Table of density of states near the Fermi level and distance to the site's neighbours, point defects in crystals that contain carbon

Calculated density of states near the Fermi level and distance to the site's neighbours for 18 point defects in crystals that contain carbon follow. Method: PBEsol, program: Quantum ESPRESSO.

```
crystal    crystal structure                                                              defect  DOS within 0.4 eV of the Fermi level (states/eV per atom)  mean distance to neighbours (Å)
Ti4Al2CN               P-3m1                                                              25% Ga                                                        0.4                           2.8931
SrFeCO2               P4/mmm                                                             16.7% N                                                        0.4                           1.7865
Zr6CN5                  Cmmm                                                               10% O                                                        0.3                           2.3418
Zr2Al4C5                R-3m                                                              25% In                                                        0.2                           2.2557
Hf5CN4                  Immm                                                              25% Cl                                                        0.4                           2.9560
Ti5CN4                  R-3m                                                              20% Zr                                                        0.4                           2.2306
Ti2CN                   Pmmm                                                            8.33% Zr                                                        0.3                           2.1877
TiTa3NbC5                R3m                                                            16.7% Pb                                                        0.3                           2.6494
Si3C                   P-4m2                                                              25% As                                                        0.2                           2.3519
TaC                   I4/mmm  P-doped, −1.6% biaxial strain in the (001) plane, cell of 32 atoms                                                        0.3                           2.3667
SnC                     Pnnm                                                              25% As                                                        0.3                           2.1001
TaNbSi2C4               P3m1                                          In-doped, cell of 32 atoms                                                        0.3                           2.1809
Ti4CN3                  R-3m                                           B-doped, cell of 32 atoms                                                        0.4                           2.1478
Zr2CN                   R-3m                                          Hf-doped, cell of 28 atoms                                                        0.3                           2.2859
HfTi2CN2                P3m1                                                             12.5% V                                                        0.4                           2.1360
TiNbCN                  P3m1                                                               25% B                                                        0.7                           2.2331
TaWCN                   Pmm2                        25% O, −2% biaxial strain in the (001) plane                                                        0.1                           2.2020
Zr2InC              P6_3/mmc                    12.5% Mg, −3% biaxial strain in the (0001) plane                                                        0.5                           3.2043
```

In this set, density of states near the Fermi level does not follow distance to the site's neighbours in any clear way. The largest distance to the site's neighbours in the table belongs to Zr2InC with 12.5% Mg (3.2043 Å), the smallest to SrFeCO2 with 16.7% N (1.7865 Å). Compare Zr2Al4C5 with 25% In and TiNbCN with 25% B: distance to the site's neighbours nearly equal at 2.2557 Å and 2.2331 Å, density of states near the Fermi level well apart at 0.2 states/eV per atom and 0.7 states/eV per atom.